### Change in volume per atom, gap between filled and empty levels, distance to the site's neighbours and substitution energy, point defects in crystals that contain copper

Below are change in volume per atom, gap between filled and empty levels, distance to the site's neighbours and substitution energy of 10 point defects in crystals that contain copper. All values were calculated with r2SCAN+D3(BJ) in the unnamed plane-wave code.

| crystal | crystal structure | defect | change in volume (%) | gap between filled and empty levels (eV) | mean distance to neighbours (Å) | substitution energy (eV) |
|---|---|---|---|---|---|---|
| AlCuSe2 | I-42d | S-doped, cell of 32 atoms | -1.02 | 1.6 | 2.280 | -0.5 |
| Cu2GeSe2S | Cmc2_1 | P-doped, cell of 36 atoms | -0.24 | 0.0 | 2.254 | 0.4 |
| Cu2ZnSnSe4 | I-42m | Zr-doped, cell of 40 atoms | -0.16 | 0.3 | 2.553 | -2.3 |
| GaInCuAgSe4 | I-4 | Tl-doped, cell of 32 atoms | 0.56 | 0.2 | 2.688 | 1.1 |
| CuInS2 | I-42d | Li-doped, cell of 32 atoms | 0.68 | 0.6 | 2.374 | -2.0 |
| Cu3PSe4 | I-42m | Sb-doped, cell of 40 atoms | 2.03 | 0.1 | 2.554 | 0.0 |
| Al3CuP2Se2 | P-4m2 | Sn-doped, cell of 32 atoms | 2.41 | 0.0 | 2.562 | 3.0 |
| Ga3InCu4O8 | P2/m | Hg-doped, cell of 32 atoms | 2.47 | 0.0 | 2.151 | 1.7 |
| CdCu2SiS4 | Pmn2_1 | Cl-doped, cell of 32 atoms | 2.87 | 0.0 | 2.830 | 2.0 |
| Cu2ZnSnS4 | I-4 | I-doped, cell of 32 atoms | 3.10 | 0.0 | 2.807 | 1.4 |

A higher substitution energy generally goes with a smaller gap between filled and empty levels here, though not in every case. One exception: the substitution energy of S-doped AlCuSe2 is higher than that of Zr-doped Cu2ZnSnSe4, -0.5 eV against -2.3 eV, yet its gap between filled and empty levels, 1.6 eV, is larger than 0.3 eV.

Neutral defects only. Energies assume exchange of atoms with the pure elements.